For 9 films that contain indium the table gives ionisation energy and minimum direct gap. The numbers were calculated with PBE0, run in the unnamed code. The crystal structures were relaxed beforehand with PBE, a different method from the one used here.

```
crystal,crystal structure,film,ionisation energy (eV),minimum direct gap (eV)
MgAlInO4(11-20),R3m,6.6 Å,7.218,4.08
Y2ScInN4(100),I4/mmm,7.2 Å,4.320,1.78
In2CS(11-20),R3m,11.5 Å,5.440,1.52
Ga2InAs2P(11-20),P3m1,6.2 Å,5.843,1.99
ScAl2InO6(010),P2_1/c,7.7 Å,7.300,3.82
InAs(110),zinc blende,13.1 Å,5.564,1.62
YScInN3(100),Imm2,10.0 Å,4.596,1.45
In4P3N(11-20),R3m,10.2 Å,5.933,1.79
Ga3InSb4(11-20),R3m,11.2 Å,5.183,1.61
```

Crystals with a higher ionisation energy tend to have a larger minimum direct gap as well, though not in every case. Compare In2CS(11-20) and Y2ScInN4(100). The ionisation energy of In2CS(11-20) is higher (5.440 eV against 4.320 eV), but its minimum direct gap is smaller (1.52 eV against 1.78 eV). Looking at ionisation energy, the range runs from 4.320 eV for Y2ScInN4(100) up to 7.300 eV for ScAl2InO6(010).